## Worked example with crystals of space group P4/mmm: effective electron masses

Below you will find 9 crystals of space group P4/mmm. Their effective electron masses were calculated with PBEsol, and CP2K 2026.2 was the program used. For the geometry, the structures were taken as relaxed earlier with r2SCAN. Unlike the other columns, the mean atomic mass comes from the formula alone, not from the calculations.

| crystal | electron mass (mₑ) | mean atomic mass (u) |
|---|---|---|
| NaSn2BiO6 | 0.35 | 56.5 |
| Ba2TiSnO6 | 0.39 | 53.7 |
| Ba2HfTiO6 | 0.63 | 59.7 |
| BaSrHfTiO6 | 0.64 | 54.7 |
| Ba2ZrTiO6 | 0.58 | 51.0 |
| Sr2TiSnO6 | 0.63 | 43.8 |
| CsKF2 | 0.47 | 52.5 |
| Ca2TiSnO6 | 0.62 | 34.3 |
| Ca2ScSbO6 | 0.35 | 34.3 |

- No steady trend appears in Ca2TiSnO6 0.62 mₑ, Sr2TiSnO6 0.63 mₑ, Ba2TiSnO6 0.39 mₑ. Going down the group for the one element that changes, the effective electron mass goes up at some steps and down at others.
- It is worth checking whether effective electron mass and mean atomic mass are related. For these crystals, no clear link can be seen.
- Compare Ba2HfTiO6 and Ca2TiSnO6: their effective electron mass is nearly the same (0.63 mₑ and 0.62 mₑ), but their mean atomic mass differs clearly (59.7 u and 34.3 u).